This table lists the minimum direct gaps of 9 crystals that contain nitrogen. The values were calculated with PBE0@PBE in GPAW. The crystal structures had been relaxed with r2SCAN before these calculations. The mean atomic mass is not a calculated result. It follows directly from the chemical formula.

| crystal | structure | minimum direct gap (eV) | mean atomic mass (u) |
|---|---|---|---|
| CaGeN2 | R-3m | 3.5 | 35 |
| Al2GaInN4 | I-4 | 3.9 | 37 |
| SrCa3Zn2N4 | Amm2 | 2.5 | 39 |
| Ga2InBN4 | P3m1 | 2.7 | 40 |
| Ge2SnN4 | P2_1/m | 3.3 | 46 |
| ZnGe2SnN4 | Cm | 2.1 | 48 |
| RbNbN2 | R-3m | 3.1 | 52 |
| HfNbNO3 | P2_1 | 4.9 | 56 |
| HfMoN2O2 | C2/m | 3.0 | 56 |

The largest minimum direct gap in the table belongs to HfNbNO3 (4.9 eV). The smallest minimum direct gap belongs to ZnGe2SnN4 (2.1 eV). I could not find a clear trend between the minimum direct gap and the mean atomic mass in this table.